**Point defects in crystals that contain arsenic, with outward shift of the neighbours and maximum shift of a host atom**

Given below are outward shift of the neighbours and maximum shift of a host atom of 8 point defects in crystals that contain arsenic, as calculated with r2SCAN using VASP.

| crystal | crystal structure | defect | mean outward shift of neighbours (Å) | max. shift of a host atom (Å) |
|---|---|---|---|---|
| Ga2AsP | P-4m2 | Ga-on-As antisite, cell of 32 atoms | 0.02 | 0.05 |
| GaAlAs2 | Cm | Al vacancy (site 2 of 3), cell of 23 atoms | −0.05 | 0.09 |
| In6SbAs4P | Pm | In-on-As antisite (site 4 of 4), cell of 24 atoms | 0.12 | 0.14 |
| In3SbAs2 | Cm | As-on-Sb antisite (site 2 of 2), cell of 24 atoms | −0.12 | 0.17 |
| Ga2In2As3P | P3m1 | In vacancy (next to 4 As), cell of 31 atoms | −0.31 | 0.35 |
| Al6GaSb2As5 | R3m | Al vacancy (site 2 of 6), cell of 41 atoms | −0.31 | 0.38 |
| Al2GaBAs4 | Cm | Al vacancy (site 1 of 2), cell of 31 atoms | −0.11 | 0.53 |
| GaInAs2 | Cm | As vacancy (site 2 of 6), cell of 23 atoms | −0.13 | 0.88 |

Of all entries, the As vacancy in GaInAs2 has the largest maximum shift of a host atom (0.88 Å) and the Ga-on-As antisite in Ga2AsP the smallest (0.05 Å). Where the outward shift of the neighbours is larger, the maximum shift of a host atom is usually smaller. The trend is not followed by the Al vacancy in Al2GaBAs4 and the In vacancy in Ga2In2As3P. The outward shift of the neighbours of the Al vacancy in Al2GaBAs4 is larger (−0.11 Å, against −0.31 Å for the In vacancy in Ga2In2As3P), while the maximum shift of a host atom of the Al vacancy in Al2GaBAs4, at 0.53 Å, is larger than the 0.35 Å of the In vacancy in Ga2In2As3P.